The ionisation energy and minimum direct gap in this table come from PBEsol calculations in VASP and cover 9 films with (100) faces that contain sulfur.

| crystal | crystal structure | film | ionisation energy (eV) | minimum direct gap (eV) |
|---|---|---|---|---|
| Zr3S2O4(100) | – | 8 Å, S at the surface | 6.56 | 1.80 |
| SnPb2S3(100) | Immm | 8.3 Å | 4.46 | 1.16 |
| PbSnS2(100) | C2/m | 8.2 Å | 4.49 | 1.04 |
| Zn3TeSeS(100) | Imm2 | 8.1 Å | 5.28 | 1.54 |
| Mg3TeSeS(100) | Imm2 | 8.5 Å | 5.59 | 2.15 |
| CsTlP2S6(100) | Imm2 | 7.1 Å | 5.66 | 1.77 |
| GePbSeS(100) | Pmn2_1 | 8.1 Å | 4.64 | 0.85 |
| Ag2S(100) | Cmcm | 9.3 Å | 5.61 | 1.62 |
| CsAg3S2(100) | C2/m | 14.6 Å | 4.02 | 0.46 |

As a rule, the higher the ionisation energy, the larger the minimum direct gap, although the trend is not strict. CsTlP2S6(100) does not fit the trend. Compared with Mg3TeSeS(100), its ionisation energy is higher (5.66 eV against 5.59 eV), while its minimum direct gap is smaller (1.77 eV against 2.15 eV). A further case is GePbSeS(100) compared with SnPb2S3(100). Its ionisation energy is higher (4.64 eV versus 4.46 eV), and still the minimum direct gap comes out smaller for GePbSeS(100), at 0.85 eV against 1.16 eV for SnPb2S3(100).